Calculated minimum optical phonon frequency, maximum zone-centre phonon frequency without LO shift and mean nearest-neighbour distance of crystals of space group R3c

The minimum optical phonon frequency, maximum zone-centre phonon frequency without LO shift and mean nearest-neighbour distance of 15 crystals of space group R3c were calculated with MACE at the MACE-MPA-0+D3(BJ) level and are collected in the table.

```
crystal  min. optical phonon at Γ (cm⁻¹)  max. phonon at Γ, no LO shift (cm⁻¹)  mean nearest-neighbour distance (Å)
NbAgS3                             −40.3                                390.25                               2.3713
NaNbSe3                             28.5                                255.42                               2.5369
ScInO3                             139.8                                623.45                               2.0823
MgTiO3                             234.1                                802.34                               1.8927
GaInO3                             130.4                                623.67                               1.9872
ScAlO3                             231.9                                717.73                               1.9153
NaNbO3                             100.0                                902.39                               2.0042
NaTaS3                              46.8                                476.08                               2.4036
NaBiO3                             120.2                                670.86                               2.1436
AlInO3                             140.2                                673.04                               1.9366
NaTaSe3                            −34.1                                265.20                               2.5647
NaNbS3                              55.6                                444.75                               2.3872
LuGaO3                             125.0                                636.19                               1.9940
ZrZnO3                              76.7                                713.63                               2.0247
YScO3                              164.6                                626.16                               2.1054
```

The largest mean nearest-neighbour distance belongs to NaTaSe3 (2.5647 Å), the smallest mean nearest-neighbour distance to MgTiO3 (1.8927 Å). The minimum optical phonon frequency generally runs against the mean nearest-neighbour distance: where one is larger, the other is usually lower.

Compare YScO3 and LuGaO3: 2.1054 Å against 1.9940 Å for the mean nearest-neighbour distance, but 164.6 cm⁻¹ against 125.0 cm⁻¹ for the minimum optical phonon frequency, so the minimum optical phonon frequency of YScO3 is higher despite its larger mean nearest-neighbour distance. Down the group the mean nearest-neighbour distance climbs steadily: NaNbO3 2.0042 Å, NaNbS3 2.3872 Å, NaNbSe3 2.5369 Å.

A negative frequency in this table marks an imaginary phonon mode, and a structure with one is not stable in this form.